Overview of Young's modulus, elastic constant C11, elastic constant C12 and elastic constant C13 in crystals that contain phosphorus

The table lists the Young's modulus, elastic constant C11, elastic constant C12 and elastic constant C13 of 16 crystals that contain phosphorus, calculated with rVV10 in the unnamed code.

```
crystal            Young's modulus (GPa)  C11 (GPa)  C12 (GPa)  C13 (GPa)
GaAsP2Te6 (R3)                     27.99      48.67      23.21       14.5
CdPbPF (P4/nmm)                    39.25     105.60      36.16       39.8
CdPSe3 (R-3)                       39.78      77.13      30.25       13.4
PTeI (P3m1)                        43.79      73.26      20.30       16.2
Al2PN (P-6m2)                      47.83     195.66     169.65       22.1
Bi5PTe3Se3 (P3m1)                  56.12      78.97      23.54       27.0
GaBP2 (P-6m2)                      61.59     228.56     113.88        1.5
CaCdPF (P4/nmm)                    63.78     123.29      27.78       39.5
InBPN (P-6m2)                      65.01     294.33     161.32        5.2
AlInP2 (P-4m2)                     95.78     128.89      28.89       52.9
YInP2 (P4/mmm)                     97.00     131.98      56.31       39.7
BP (R3m)                          108.15     389.61     102.15       -0.6
GaAlP2 (P-4m2)                    121.74     153.10      26.87       55.9
TiInP2 (P4/mmm)                   123.64     183.80      70.15       44.1
B6PN5 (R32)                       175.77     702.78     181.49       -0.7
AlBP2 (P-4m2)                     185.71     215.09      28.03       66.1
```

The elastic constant C12 ranges from 20.30 GPa for PTeI to 181.49 GPa for B6PN5. In this table, elastic constant C12 and elastic constant C11 tend to rise together. The tendency does not hold for CdPbPF and GaAlP2. With 36.16 GPa against 26.87 GPa, CdPbPF leads in elastic constant C12, while its elastic constant C11 of 105.60 GPa is lower than the 153.10 GPa of GaAlP2.